Data set: band gap, density of states near the Fermi level and mean nearest-neighbour distance of crystals that contain selenium

We calculate the band gap, density of states near the Fermi level and mean nearest-neighbour distance of 8 crystals that contain selenium with r2SCAN, running GPAW, and collect the results in this table. The mean atomic mass column needs only the formula of each crystal, not a calculation.

\begin{tabular}{lrrrr}
\hline
crystal & band gap (eV) & DOS within 0.2 eV of the Fermi level (states/eV per atom) & mean nearest-neighbour distance (Å) & mean atomic mass (u) \\
\hline
HgPbSeS (P4/mmm) & 0.00 & 0.225 & 2.90 & 129.7 \\
SiSe2 (Fd-3m) & 0.00 & 0.836 & 2.29 & 62.0 \\
InAgSe2 (R3m) & 0.00 & 0.161 & 2.58 & 95.2 \\
FeSe (rock salt) & 0.00 & 1.502 & 2.63 & 67.4 \\
Cd4TeSe3 (Pm-3m) & 0.00 & 0.218 & 2.89 & 101.8 \\
Hf2SeS (Imm2) & 0.00 & 0.065 & 2.65 & 117.0 \\
PtPbTeSe (P4/mmm) & 0.00 & 0.415 & 2.88 & 152.2 \\
Zn4TeSe3 (Pm-3m) & 0.00 & 0.333 & 2.71 & 78.3 \\
\hline
\end{tabular}

SiSe2 shows the smallest mean nearest-neighbour distance (2.29 Å), while HgPbSeS shows the largest (2.90 Å). The mean nearest-neighbour distance and the mean atomic mass tend to rise together: a larger mean nearest-neighbour distance usually comes with a higher mean atomic mass.

HgPbSeS breaks the pattern relative to PtPbTeSe. Its mean nearest-neighbour distance is larger (2.90 Å against 2.88 Å), while its mean atomic mass is lower (129.7 u against 152.2 u). With mean nearest-neighbour distances of 2.89 Å and 2.88 Å, Cd4TeSe3 and PtPbTeSe are almost alike in this respect. Their mean atomic masses, 101.8 u and 152.2 u, are not.